For 15 crystals that contain carbon, the Young's modulus, Poisson's ratio, band gap and elastic constant C33 given below were calculated with GFN1-xTB using tblite 0.8.0.

<table>
<tr><th>crystal</th><th>Young's modulus (GPa)</th><th>Poisson's ratio</th><th>band gap (eV)</th><th>C33 (GPa)</th></tr>
<tr><td>Si4SnC5 (I-4m2)</td><td>298.4</td><td>0.25</td><td>1.82</td><td>298.26</td></tr>
<tr><td>TiSi4C5 (I-4m2)</td><td>238.7</td><td>0.29</td><td>0.73</td><td>269.54</td></tr>
<tr><td>NbSi3C4 (P-4m2)</td><td>210.3</td><td>0.29</td><td>0.00</td><td>264.48</td></tr>
<tr><td>NbSi5C6 (P3m1)</td><td>252.8</td><td>0.27</td><td>0.00</td><td>368.17</td></tr>
<tr><td>Si5SnC6 (P31m)</td><td>294.2</td><td>0.25</td><td>2.83</td><td>434.56</td></tr>
<tr><td>TaSi3Ge2C2 (P3m1)</td><td>75.3</td><td>0.38</td><td>0.00</td><td>226.49</td></tr>
<tr><td>Si5CN8 (I-4)</td><td>294.9</td><td>0.30</td><td>2.91</td><td>361.82</td></tr>
<tr><td>SiC3 (P-4m2)</td><td>538.5</td><td>0.21</td><td>1.99</td><td>646.88</td></tr>
<tr><td>Ge5C7 (P3m1)</td><td>108.5</td><td>0.29</td><td>0.00</td><td>87.19</td></tr>
<tr><td>TaSi5C6 (P31m)</td><td>213.4</td><td>0.31</td><td>0.00</td><td>360.93</td></tr>
<tr><td>TaSi3Ge3C (P3m1)</td><td>95.0</td><td>0.33</td><td>0.00</td><td>188.49</td></tr>
<tr><td>GeC (P3m1)</td><td>265.9</td><td>0.22</td><td>3.02</td><td>350.52</td></tr>
<tr><td>TiSi3C4 (P-4m2)</td><td>222.7</td><td>0.30</td><td>0.76</td><td>259.04</td></tr>
<tr><td>Si5PbC6 (P31m)</td><td>290.3</td><td>0.24</td><td>2.79</td><td>423.26</td></tr>
<tr><td>Si2Ge3C (P3m1)</td><td>70.7</td><td>0.37</td><td>0.00</td><td>179.76</td></tr>
</table>

Crystals with a higher Young's modulus mostly have a lower Poisson's ratio. The tendency does not hold for Si5CN8 and NbSi5C6. Although Si5CN8 has the higher Young's modulus, 294.9 GPa compared with 252.8 GPa, its Poisson's ratio of 0.30 is higher than the 0.27 of NbSi5C6.